**Crystals of three elements: density and mean nearest-neighbour distance**

We report the density and mean nearest-neighbour distance of 14 crystals of three elements. The values were obtained from PET-OMat-S calculations in UPET 0.3.1. The calculations do not provide the mean atomic mass. It is obtained from the formula of each crystal.

```
crystal	density (g/cm³)	mean atomic mass (u)	mean nearest-neighbour distance (Å)
TaWMo (I4mm)	15.33	153.58	2.759
Ta3V3Sb2 (Pmm2)	11.40	117.40	2.633
Fe3PtB2 (Fmm2)	10.59	64.04	2.213
AlCu6Sn (P-6m2)	8.14	65.87	2.601
LaMg2Ni9 (R-3m)	7.26	59.65	2.509
CdHg5S6 (Pm)	6.74	108.98	2.588
Ru2MoSi6 (Immm)	6.39	51.84	2.507
In4AsN3 (Pmm2)	6.37	72.03	2.256
Pd2SiO4 (spinel)	6.29	43.56	1.842
GeSn2C5 (P3m1)	5.93	46.26	1.842
AlGa3Sb4 (Cc)	4.99	90.40	2.690
Co3NiSi8 (Pmmm)	4.96	38.35	2.311
B2AsP (Cm)	4.12	31.88	2.002
MnAl2O4 (spinel)	4.01	24.70	1.960
```

The density is highest for TaWMo and lowest for MnAl2O4. There is a tendency for the density to be higher where the mean atomic mass is higher. The tendency does not hold for AlGa3Sb4 and LaMg2Ni9. Although AlGa3Sb4 has a higher mean atomic mass, 90.40 u compared with 59.65 u, its density of 4.99 g/cm³ is lower than the 7.26 g/cm³ of LaMg2Ni9. For AlGa3Sb4, the volume per atom is 30.10 Å³. For LaMg2Ni9, it is 13.64 Å³. This difference explains why AlGa3Sb4 is the less dense crystal although its atoms are heavier. Density is the mean atomic mass divided by the volume per atom. CdHg5S6 and Fe3PtB2 likewise run against the tendency. With 108.98 u, CdHg5S6 has a higher mean atomic mass than Fe3PtB2, which has 64.04 u. Nevertheless, the density of CdHg5S6 is lower: 6.74 g/cm³ versus 10.59 g/cm³. The comparison of CdHg5S6 and Fe3PtB2 shows that atomic mass alone does not set the density. CdHg5S6 has the heavier atoms but also the larger volume per atom, at 26.83 Å³ against 10.04 Å³. Since density is mean atomic mass over volume per atom, the difference in volume decides the outcome.